Calculated surface energy, mean nearest-neighbour distance and density of states near the Fermi level of films with (100) faces

Below are calculated values of surface energy, mean nearest-neighbour distance and density of states near the Fermi level for 10 films with (100) faces. All calculations used r2SCAN in the unnamed code.

```
crystal        crystal structure    film  surface energy (J/m²)  mean nearest-neighbour distance (Å)  DOS within 0.2 eV of the Fermi level (states/eV per atom)
LaRhSi3(100)                I4mm   6.4 Å                    1.2                                2.530                                                        0.4
LaTiO3(100)                 Pnma   8.4 Å                    1.3                                2.032                                                        0.5
TiGe2(100)                  Fddd  11.2 Å                    1.5                                2.536                                                        0.6
YIr2Si2(100)              I4/mmm  10.0 Å                    2.2                                2.492                                                        0.5
WMoSi4(100)                 Cmmm   6.8 Å                    2.4                                2.539                                                        0.6
ThOs2Si2(100)             I4/mmm   8.4 Å                    2.4                                2.506                                                        0.6
TiSi(100)                   Pnma   9.7 Å                    2.5                                2.451                                                        0.5
V8N(100)                P4_2/mnm   4.3 Å                    3.0                                2.152                                                        1.5
PtRu3(100)                  Imm2   6.8 Å                    3.0                                2.567                                                        1.2
Nb2Mo3(100)                 C2/m   6.5 Å                    3.2                                2.623                                                        1.1
```

As a rule, the surface energy is higher for the crystals whose density of states near the Fermi level is higher. Compare TiGe2(100) and TiSi(100). The density of states near the Fermi level is 0.6 states/eV per atom for TiGe2(100) and 0.5 states/eV per atom for TiSi(100), and the surface energy is 1.5 J/m² for TiGe2(100) and 2.5 J/m² for TiSi(100). The crystal with the higher density of states near the Fermi level thus has the lower surface energy, against the tendency. The 5 crystals that contain silicon have a mean density of states near the Fermi level of 0.5 states/eV per atom. The others average 1.0 states/eV per atom.